The table below lists the mean nearest-neighbour distance and layer spacing of 16 sheets that contain sulfur, calculated with MACE-MPA-0+D3(BJ) in MACE 0.3.16.

| crystal | form | mean nearest-neighbour distance (Å) | layer spacing (Å) |
|---|---|---|---|
| Bi2Sb2TeSe3S2 | 2 layers | 2.8146 | 9.6077 |
| Hf3Se5S | 2 layers | 2.6041 | 5.9933 |
| GaInS2 | parallel, S over a hollow | 2.4513 | 7.9781 |
| Hf2SeS3 | 2 layers | 2.5545 | 5.7772 |
| WS2 | 2 layers | 2.4081 | 6.0061 |
| Ga2SeS | parallel, S over Ga | 2.4090 | 7.9743 |
| Mo4Te2SeS5 | 2 layers | 2.4708 | 6.5938 |
| Hf4Se5S3 | 2 layers | 2.5833 | 5.9291 |
| Hf3Se2S4 | 2 layers | 2.5601 | 5.8091 |
| HfS2 | 4 layers | 2.5370 | 5.7440 |
| InS | turned 180°, S over In | 2.5349 | 8.3005 |
| Bi4Te4SeS | 2 layers | 3.0302 | 10.0384 |
| SiSeS | 3 layers | 2.3557 | 5.9992 |
| BiSbTe2S | parallel, Te over Te | 2.9695 | 10.7564 |
| Al2SeS | 2 layers | 2.3824 | 8.1043 |
| SnS2 | 3 layers | 2.5771 | 5.6896 |

The layer spacing does not appear to follow the mean nearest-neighbour distance in any consistent way across this set of crystals. Among these crystals, the mean nearest-neighbour distance is largest for Bi4Te4SeS (3.0302 Å) and smallest for SiSeS (2.3557 Å). WS2 and Al2SeS have nearly the same mean nearest-neighbour distance (2.4081 Å and 2.3824 Å), yet their layer spacing differs clearly (6.0061 Å against 8.1043 Å).